The table below collects the lattice parameter a and density for 19 crystals with the rock-salt structure, computed with r2SCAN in VASP 6.6.1. Mean atomic mass is different: there is no calculation behind it, just the chemical formula.

```
crystal  a (Å)  mean atomic mass (u)  density (g/cm³)
CoW        4.8                 121.4            14.23
HfN        4.5                  96.2            13.91
HgTe       6.1                 164.1             9.61
InPd       5.4                 110.6             9.12
NbC        4.5                  52.5             7.75
CeNi       5.6                  99.4             7.71
NbAs       5.3                  83.9             7.63
ZnO        4.3                  40.7             6.92
ZrC        4.7                  51.6             6.55
ZnSe       5.3                  72.2             6.37
SnTe       6.4                 123.2             6.33
ZrS        5.2                  61.6             5.74
NiSi       4.7                  43.4             5.54
AlCo       4.7                  43.0             5.38
SrO        5.2                  51.8             4.99
ZnS        5.1                  48.7             4.98
MnSi       4.9                  41.5             4.59
HCl        4.5                  18.2             2.60
KCl        6.3                  37.3             1.98
```

Of all the crystals here, CoW gives the highest density, 14.23 g/cm³, and KCl the lowest density, 1.98 g/cm³. Most of the time, the crystal with the higher density is also the one with the higher mean atomic mass. Take NbC and SnTe, though. The density of NbC is higher, 7.75 g/cm³ to 6.33 g/cm³, but its mean atomic mass, at 52.5 u, is lower than the 123.2 u of SnTe. Here SnTe has the heavier atoms, yet it is less dense than NbC. The reason is space: each atom of SnTe occupies 32.30 Å³, compared with 11.24 Å³ for NbC. Since density is mean atomic mass divided by volume per atom, that settles it. Look at this series, where one element moves down its group and nothing else changes: ZnO 6.92 g/cm³, ZnS 4.98 g/cm³, ZnSe 6.37 g/cm³. The density goes up at some steps and down at others.